Table of band gap and volume per atom for crystals of space group R3m

Table below has 10 crystals of space group R3m. Columns: band gap and volume per atom. All values calculated with optB86b-vdW in VASP.

| crystal | band gap (eV) | volume per atom (Å³) |
|---|---|---|
| InSe | 0.23 | 29.69 |
| AlInAs2 | 0.40 | 25.96 |
| GaInAs2 | 0.00 | 26.11 |
| AlGaSbAs | 0.00 | 26.53 |
| ZnSnTe2 | 0.27 | 32.90 |
| NaCNO | 4.45 | 13.91 |
| GeS | 0.45 | 20.27 |
| AlGaIn2As3P | 0.00 | 25.28 |
| AlInP2 | 1.36 | 23.16 |
| SiGe3 | 0.28 | 22.38 |

Crystals with a larger volume per atom mostly have a smaller band gap. Not without exceptions. Compare ZnSnTe2 and GaInAs2. ZnSnTe2 has the larger volume per atom, 32.90 Å³ against 26.11 Å³. But its band gap is larger, 0.27 eV against 0.00 eV.